**Computed density of states near the Fermi level and distance to the site's neighbours of selected point defects in crystals that contain iridium**

The density of states near the Fermi level and distance to the site's neighbours of 10 point defects in crystals that contain iridium were obtained from PBEsol calculations performed with VASP and are collected in the table.

\begin{tabular}{lrrrr}
\hline
crystal & crystal structure & defect & DOS within 0.4 eV of the Fermi level (states/eV per atom) & mean distance to neighbours (Å) \\
\hline
Ti3Ir & Pm-3n & 16.7\% Hf & 1.23 & 2.9188 \\
Co7Ir3 & P3m1 & 4.76\% Ni & 1.13 & 2.5536 \\
SrIr2 & I4\_1/amd & 12.5\% La, −1\% biaxial strain in the (001) plane & 0.89 & 3.1785 \\
PdIr2W & P-6m2 & Ag-doped, +0.75\% biaxial strain in the (0001) plane, cell of 36 atoms & 0.71 & 2.8030 \\
HfIr3 & Cu3Au type & Mn-doped, cell of 32 atoms & 0.70 & 2.6789 \\
YIr2 & cubic Laves & Cu-doped, cell of 24 atoms & 0.69 & 2.6171 \\
IrRuO4 & Cmmm & Nb-doped, cell of 24 atoms & 0.52 & 1.9793 \\
Al4CuIr & I422 & Ru-doped, cell of 24 atoms & 0.42 & 2.5454 \\
TaIrSi & Pnma & Pd-doped, cell of 24 atoms & 0.34 & 2.4255 \\
SrIrP & P2\_13 & 25\% As & 0.25 & 2.3977 \\
\hline
\end{tabular}

The highest density of states near the Fermi level in the table is found for Ti3Ir with 16.7% Hf (1.23 states/eV per atom), and the lowest for SrIrP with 25% As (0.25 states/eV per atom). Crystals with a higher density of states near the Fermi level tend to have a larger distance to the site's neighbours as well. A departure from this tendency is seen for Co7Ir3 with 4.76% Ni and Ag-doped PdIr2W. Although the density of states near the Fermi level of Co7Ir3 with 4.76% Ni (1.13 states/eV per atom) is higher than that of Ag-doped PdIr2W (0.71 states/eV per atom), its distance to the site's neighbours is smaller, at 2.5536 Å against 2.8030 Å. For Nb-doped IrRuO4 relative to Pd-doped TaIrSi, too, the tendency is not observed. With 0.52 states/eV per atom against 0.34 states/eV per atom, the density of states near the Fermi level of Nb-doped IrRuO4 is higher, whereas its distance to the site's neighbours of 1.9793 Å is smaller than the value of 2.4255 Å found for Pd-doped TaIrSi.